Calculations with SevenNet-l3i5 in SevenNet supplied the mean nearest-neighbour distance and Young's modulus shown below for 9 crystals that contain gallium.

```
crystal      structure  mean nearest-neighbour distance (Å)  Young's modulus (GPa)
AlGa3In2Sb6       P3m1                               2.7240                   39.6
Ga4InSb5          Imm2                               2.6969                   40.7
Al7GaAu4         P-43m                               2.6240                   50.9
GaIn5SbAs4P         Cm                               2.6094                   56.7
AlGa2Sb2As        P3m1                               2.5853                   52.0
Ga6Sb3As2P        P31m                               2.4883                   61.4
Y4AlGaN6            Cm                               2.0766                  101.7
MnGaInO4           R3m                               2.0376                  108.6
Al2GaB3N6         P3m1                               1.6730                  181.8
```

As a rule, though not without exceptions, the crystals whose mean nearest-neighbour distance is larger have the lower Young's modulus. Compared with AlGa2Sb2As, GaIn5SbAs4P has the larger mean nearest-neighbour distance (2.6094 Å against 2.5853 Å) and yet the higher Young's modulus (56.7 GPa against 52.0 GPa).

It should be borne in mind that calculations of this sort cannot establish whether all of these crystals can be made. Some exist only on paper.